The table lists the outward shift of the neighbours and maximum shift of a host atom of 7 point defects in crystals that contain arsenic, calculated with MACE-MPA-0 in MACE 0.3.16.

```
crystal,crystal structure,defect,mean outward shift of neighbours (Å),max. shift of a host atom (Å)
In4As3P,P3m1,"In-on-As antisite (site 1 of 3), cell of 32 atoms",0.098,0.120
AlInAs2,Ima2,"Al-on-In antisite (site 1 of 2), cell of 32 atoms",-0.142,0.150
NiAs,NiAs type,"Ni-on-As antisite, cell of 32 atoms",0.041,0.094
In3AsP2,I-4m2,"P vacancy, cell of 29 atoms",-0.402,0.532
Ga5InAs6,Pmm2,"As vacancy (site 3 of 4), cell of 23 atoms",-0.395,0.985
AlIn2As3,P3m1,"In-on-As antisite (next to 1 Al and 3 In), cell of 24 atoms",0.104,0.189
Ga4As3P,Cm,"Ga vacancy (site 2 of 4), cell of 31 atoms",-0.215,0.283
```

The largest maximum shift of a host atom in the table belongs to the As vacancy in Ga5InAs6 (0.985 Å), the smallest to the Ni-on-As antisite in NiAs (0.094 Å). As the maximum shift of a host atom rises, the outward shift of the neighbours mostly drops, though not in every case. Despite a maximum shift of a host atom of 0.189 Å, larger than the 0.094 Å of the Ni-on-As antisite in NiAs, the In-on-As antisite in AlIn2As3 has an outward shift of the neighbours of 0.104 Å, which is larger than the 0.041 Å of the Ni-on-As antisite in NiAs.